Ionisation energy, mean nearest-neighbour distance and electron affinity of films that contain gallium

Let's start with the table. It has 8 films that contain gallium, and the ionisation energy, mean nearest-neighbour distance and electron affinity for each come from calculations with PBE in CP2K.

| crystal | crystal structure | film | ionisation energy (eV) | mean nearest-neighbour distance (Å) | electron affinity (eV) |
|---|---|---|---|---|---|
| Ga2Se3(010) | Cc | 6.0 Å | 5.46 | 2.39 | 4.05 |
| GaCuSe2(110) | I-42d | 3.9 Å | 5.66 | 2.38 | 3.82 |
| NbGaO4(100) | Cmmm | 13.1 Å | 7.36 | 1.89 | 6.25 |
| AgGaS2(110) | I-42d | 10.2 Å | 5.88 | 2.34 | 4.31 |
| GaInAsP(11-20) | R3m | 4.1 Å | 5.33 | 2.42 | 3.53 |
| GaInN2(010) | Pmc2_1 | 17.7 Å | 5.09 | 2.02 | 4.67 |
| Ga2SbAs(11-20) | R3m | 6.4 Å | 4.75 | 2.54 | 4.59 |
| GaAlN2(11-20) | P3m1 | 6.3 Å | 5.84 | 1.85 | 3.68 |

Among these crystals, NbGaO4(100) has the highest ionisation energy, 7.36 eV, while Ga2SbAs(11-20) has the lowest, 4.75 eV. There's a tendency here in the other direction. Where the ionisation energy is higher, the mean nearest-neighbour distance is usually smaller.

Against the trend, Ga2Se3(010) has a higher ionisation energy than GaInN2(010), 5.46 eV against 5.09 eV, and a mean nearest-neighbour distance that is larger, 2.39 Å against 2.02 Å. Compare AgGaS2(110) and GaAlN2(11-20). Their ionisation energy is nearly the same, 5.88 eV and 5.84 eV, but their mean nearest-neighbour distance differs clearly, 2.34 Å against 1.85 Å.